Calculated formation energy, density and mean nearest-neighbour distance of crystals of space group P2_1/m

Calculations with PET-OMat-S in UPET give the formation energy, density and mean nearest-neighbour distance of the 7 crystals of space group P2_1/m listed here.

```
crystal   formation energy (eV/atom)  density (g/cm³)  mean nearest-neighbour distance (Å)
NbMo3                          0.273              9.4                                2.647
NiMoSiGe                      -0.230              7.3                                2.356
HfTaSiGe                      -0.483             11.3                                2.598
ScVB2                         -0.523              4.5                                2.071
CoPdSi2                       -0.529              6.9                                2.327
MnRuP2                        -0.608              7.3                                2.295
CsGeI3                        -0.959              4.0                                3.010
```

Of the crystals in the table, NbMo3 has the highest formation energy at 0.273 eV/atom, and CsGeI3 has the lowest, at -0.959 eV/atom. Crystals with a higher formation energy tend to have a higher density as well. One counterexample is ScVB2, whose formation energy of -0.523 eV/atom is higher than that of MnRuP2 (-0.608 eV/atom), although its density, 4.5 g/cm³, is lower than the 7.3 g/cm³ of MnRuP2.